Using PBE+D3(BJ) as implemented in VASP, we obtain the density, effective hole mass, volume per atom and band gap of 6 crystals of space group Imm2 that contain oxygen, shown in the table.

| crystal | density (g/cm³) | hole mass (mₑ) | volume per atom (Å³) | band gap (eV) |
|---|---|---|---|---|
| Ag2Bi2SO3 | 8.18 | 0.2 | 18.11 | 0.37 |
| Zn2CdSnO4 | 5.61 | 0.4 | 15.76 | 0.46 |
| Li2Bi2SO3 | 5.69 | 0.9 | 18.68 | 1.42 |
| LiS2ClO2 | 1.85 | 1.5 | 20.70 | 1.93 |
| As2CO5 | 4.32 | 1.7 | 11.63 | 0.67 |
| SiSb2O5 | 4.81 | 2.3 | 15.17 | 0.60 |

Crystals with a higher density tend to have a smaller band gap, although the trend is not strict. Compared with SiSb2O5, Li2Bi2SO3 has a higher density (5.69 g/cm³ against 4.81 g/cm³) but a larger band gap (1.42 eV against 0.60 eV), contrary to the trend. The 3 crystals that contain sulfur have a mean band gap of 1.24 eV, and the others one of 0.58 eV. Zn2CdSnO4 and Li2Bi2SO3 have nearly the same density (5.61 g/cm³ and 5.69 g/cm³), but their band gap differs clearly (0.46 eV against 1.42 eV).

Calculations with PBE+D3(BJ) usually give band gaps below the measured values.